The rows hold 9 crystals of space group P4mm that contain lead. Their minimum optical phonon frequency and volume per atom are calculated values, obtained with PBEsol in VASP.

```json
[
  {"crystal": "TiPbSeO2", "min. optical phonon at Γ (cm⁻¹)": 99.15, "volume per atom (Å³)": 17.4},
  {"crystal": "TiPbSO2", "min. optical phonon at Γ (cm⁻¹)": 107.63, "volume per atom (Å³)": 16.4},
  {"crystal": "ZnPdRuPb", "min. optical phonon at Γ (cm⁻¹)": 87.23, "volume per atom (Å³)": 16.1},
  {"crystal": "CaZrPb2O6", "min. optical phonon at Γ (cm⁻¹)": -89.70, "volume per atom (Å³)": 14.8},
  {"crystal": "CaHfPb2O6", "min. optical phonon at Γ (cm⁻¹)": -80.32, "volume per atom (Å³)": 14.5},
  {"crystal": "Ti2SiPbO6", "min. optical phonon at Γ (cm⁻¹)": -70.53, "volume per atom (Å³)": 13.2},
  {"crystal": "Ti2SnPbO6", "min. optical phonon at Γ (cm⁻¹)": 76.15, "volume per atom (Å³)": 13.0},
  {"crystal": "Ti2GePbO6", "min. optical phonon at Γ (cm⁻¹)": 14.14, "volume per atom (Å³)": 12.9},
  {"crystal": "SrTiSnPbO6", "min. optical phonon at Γ (cm⁻¹)": -101.50, "volume per atom (Å³)": 12.8}
]
```

Crystals with a larger volume per atom tend to have a higher minimum optical phonon frequency. Compare CaZrPb2O6 with Ti2SnPbO6. The volume per atom is 14.8 Å³ for CaZrPb2O6 and 13.0 Å³ for Ti2SnPbO6. The minimum optical phonon frequency is -89.70 cm⁻¹ and 76.15 cm⁻¹. So CaZrPb2O6 has the larger volume per atom and yet the lower minimum optical phonon frequency. Ti2GePbO6 and SrTiSnPbO6 match in volume per atom (12.9 Å³, 12.8 Å³) but not in minimum optical phonon frequency (14.14 cm⁻¹, -101.50 cm⁻¹). Where the table gives a negative frequency, that mode is imaginary. So the structure is not stable in the form shown.